For 14 crystals that contain tin, the volume per atom and density were calculated with LDA, using CP2K 2026.2, and the results are collected in the table. Unlike the other columns, the mean atomic mass needs no calculation. It is fixed by the chemical formula. Not all of the crystals here are known to be makeable. Some exist only on paper, and the calculations do not settle the question.

| crystal | volume per atom (Å³) | density (g/cm³) | mean atomic mass (u) |
|---|---|---|---|
| Si4SnC5 (R3m) | 11.069 | 4.367 | 29.1 |
| Si5Sn (Cmc2_1) | 22.920 | 3.129 | 43.2 |
| Ti2Si3Sn2C3 (R3m) | 15.024 | 5.012 | 45.3 |
| Si5Sn3 (Cmm2) | 24.019 | 4.291 | 62.1 |
| TiMoSnC (Pmm2) | 16.890 | 6.748 | 68.6 |
| Co3SiSn3 (Cm) | 15.986 | 8.325 | 80.1 |
| SiGe4Sn3 (Fmm2) | 25.437 | 5.506 | 84.3 |
| Ge2Sn (C2/m) | 25.325 | 5.769 | 88.0 |
| Ge2Sn (P-3m1) | 25.444 | 5.742 | 88.0 |
| SnPbCS (R3m) | 23.360 | 6.575 | 92.5 |
| CdSnAs2 (R3m) | 27.419 | 5.768 | 95.2 |
| Zn4SnTe4Se (R3m) | 24.614 | 6.541 | 97.0 |
| SnTeSe (P3m1) | 26.506 | 6.793 | 108.4 |
| SnPbSeS (Pmm2) | 25.470 | 7.122 | 109.2 |

Crystals with a larger volume per atom tend to have a higher mean atomic mass as well. The tendency does not hold for SiGe4Sn3 compared with SnPbCS. With 25.437 Å³ its volume per atom is larger than the 23.360 Å³ of SnPbCS, while its mean atomic mass of 84.3 u is lower than 92.5 u. The volume per atom spans from 11.069 Å³ for Si4SnC5 to 27.419 Å³ for CdSnAs2.